## Mean nearest-neighbour distance and effective electron mass calculated for crystals that contain oxygen

For this part of the report, 9 crystals that contain oxygen were calculated with SCAN in VASP, and their mean nearest-neighbour distance and effective electron mass are given in the table.

| crystal | mean nearest-neighbour distance (Å) | electron mass (mₑ) |
|---|---|---|
| InAgO2 (R-3m) | 2.099 | 0.317 |
| Ba2TiPbO6 (Fm-3m) | 2.185 | 0.359 |
| Cu2PbO2 (C2/c) | 1.930 | 0.407 |
| MgZrO3 (P4mm) | 2.007 | 0.455 |
| Li2SbAsO6 (R-3) | 1.897 | 0.469 |
| HfO2 (I4_1/amd) | 2.041 | 0.603 |
| CuScO2 (R-3m) | 1.898 | 0.691 |
| SrNbAsO6 (P312) | 1.942 | 0.714 |
| Cu2O (Pn-3m) | 1.836 | 0.930 |

Crystals with a larger effective electron mass tended to have a smaller mean nearest-neighbour distance. The trend was broken by HfO2 and Cu2PbO2: although the effective electron mass of HfO2 (0.603 mₑ) was larger than that of Cu2PbO2 (0.407 mₑ), its mean nearest-neighbour distance (2.041 Å) was larger than that of Cu2PbO2 (1.930 Å). Ba2TiPbO6 had the largest mean nearest-neighbour distance of all the crystals, 2.185 Å, whereas the mean nearest-neighbour distance of Cu2O was the smallest, 1.836 Å.